Below are maximum atomic spin moment and maximum gap near the Fermi level of 12 point defects in crystals that contain aluminium. We calculated them with GPAW at the revPBE level. The crystal structures were relaxed beforehand with PBE.

```
crystal	crystal structure	defect	max. spin moment of an atom (μB)	max. gap near the Fermi level (eV)
AlGaO3	C2/m	Ga vacancy, cell of 29 atoms	0.362	3.319
Al3GaO6	R3	Ga vacancy, cell of 39 atoms	0.302	4.319
MgAlGaO4	Imma	Ga vacancy, cell of 27 atoms	0.267	3.475
AlN	wurtzite	H interstitial, cell of 37 atoms	0.188	1.704
AlGaIn2O6	R3	Hg-doped, cell of 40 atoms	0.164	0.947
ScAlN2	P3m1	S-doped, cell of 36 atoms	0.144	2.518
AlGa3AsP3	R3m	Ga vacancy (site 3 of 3), cell of 31 atoms	0.116	1.100
AlInP2	P-4m2	Pb-doped, cell of 32 atoms	0.096	0.662
Al4GaInN6	P3m1	Hg-doped, cell of 36 atoms	0.076	1.383
Al4AsP3	Amm2	As vacancy, −1% biaxial strain in the (001) plane, cell of 31 atoms	0.070	0.769
Al2AsP	P-4m2	P vacancy, cell of 31 atoms	0.045	0.976
Al4GaP5	I-4	P vacancy (next to 4 Al), cell of 29 atoms	0.044	0.961
```

The Ga vacancy in AlGaO3 has the largest maximum atomic spin moment here (0.362 μB). The P vacancy in Al4GaP5 has the smallest (0.044 μB). Where the maximum gap near the Fermi level is larger, the maximum atomic spin moment is usually larger too.

Hg-doped Al4GaInN6 breaks the pattern when set beside Hg-doped AlGaIn2O6. Its maximum gap near the Fermi level is larger (1.383 eV against 0.947 eV). Its maximum atomic spin moment, however, is smaller (0.076 μB against 0.164 μB). The tendency also fails for the P vacancy in Al2AsP and Pb-doped AlInP2. The P vacancy in Al2AsP has a larger maximum gap near the Fermi level than Pb-doped AlInP2 (0.976 eV vs. 0.662 eV). Its maximum atomic spin moment, however, is smaller than that of Pb-doped AlInP2 (0.045 μB vs. 0.096 μB). The 4 crystals that contain oxygen have a mean maximum atomic spin moment of 0.274 μB. The others average 0.097 μB.